## Calculated density and mean nearest-neighbour distance of crystals that contain titanium

Below we give the density and mean nearest-neighbour distance for 15 crystals that contain titanium, as calculated with PET-OMat-S in UPET 0.3.1. We derive the mean atomic mass from each formula, independently of the calculations.

```
crystal     structure  mean atomic mass (u)  density (g/cm³)  mean nearest-neighbour distance (Å)
Hf2TiC3          Cmmm                  73.5             10.3                                2.243
TiTaC2          P-6m2                  63.2              8.3                                2.117
Ti3Cu4         I4/mmm                  56.8              6.8                                2.594
Hf2Ti3C2N3     I4/mmm                  56.7              8.6                                2.127
TiNi           P4/mmm                  53.3              6.5                                2.602
ZrHf2TiO8       I-42m                  52.0              7.7                                1.983
Ti2Co       CdI2 type                  51.6              5.8                                2.550
La2ScTiO6      P4/mmm                  46.7              6.0                                2.155
LaTi2TaO8       I-4m2                  45.3              5.6                                1.898
HfTi2NbO8        Cmm2                  41.3              5.9                                2.000
HfTi2O6            C2                  41.1              3.2                                1.836
ZrTi2V2N5        Immm                  35.9              6.0                                2.094
TiNbV2O8         Pmmm                  30.9              4.6                                1.974
TiVO3             R3c                  29.4              4.5                                1.932
TiSi7C8          P3m1                  21.3              3.3                                1.904
```

Of all entries, TiNi shows the largest mean nearest-neighbour distance, at 2.602 Å, while HfTi2O6 shows the smallest mean nearest-neighbour distance, at 1.836 Å. The mean atomic mass and the mean nearest-neighbour distance follow a common trend: where the mean atomic mass is higher, the mean nearest-neighbour distance is usually larger too. Compared with Ti2Co, TiTaC2 has a higher mean atomic mass (63.2 u against 51.6 u), yet a smaller mean nearest-neighbour distance (2.117 Å against 2.550 Å), contrary to the trend.